# Crystals of space group P4/nmm that contain nitrogen: lattice parameter a, density and density of states near the Fermi level

Below are calculated lattice parameter a, density and density of states near the Fermi level for 12 crystals of space group P4/nmm that contain nitrogen. Method: r2SCAN, program: the unnamed code. Mean atomic mass is listed for reference. It follows from the formula.

| crystal | a (Å) | mean atomic mass (u) | density (g/cm³) | DOS within 0.2 eV of the Fermi level (states/eV per atom) |
|---|---|---|---|---|
| HfTaN2 | 3.135 | 96.9 | 14.47 | 0.31 |
| RuWN | 2.815 | 99.6 | 14.39 | 0.67 |
| TaNbN | 3.130 | 96.0 | 12.17 | 0.55 |
| ZrWN | 3.010 | 96.4 | 11.05 | 0.89 |
| ZrHfN2 | 3.223 | 74.4 | 10.45 | 0.30 |
| RuMoN | 2.834 | 70.3 | 10.22 | 0.66 |
| HfTiN2 | 3.118 | 63.6 | 9.87 | 0.38 |
| NbCrN | 3.009 | 53.0 | 7.92 | 0.36 |
| ZrNbN2 | 3.181 | 53.0 | 7.71 | 0.35 |
| ZrVN | 3.231 | 52.1 | 6.78 | 0.38 |
| AlNiBN | 3.379 | 27.6 | 4.96 | 0.16 |
| CaNiBN | 3.501 | 30.9 | 4.40 | 0.13 |

Of all the crystals here, CaNiBN has the lowest density, 4.40 g/cm³, and HfTaN2 the highest, 14.47 g/cm³. As a rule, though with exceptions, the mean atomic mass is higher where the density is higher. HfTaN2 and RuWN go against this. HfTaN2 has the higher density of the two (14.47 g/cm³ against 14.39 g/cm³), yet its mean atomic mass is lower: 96.9 u against 99.6 u.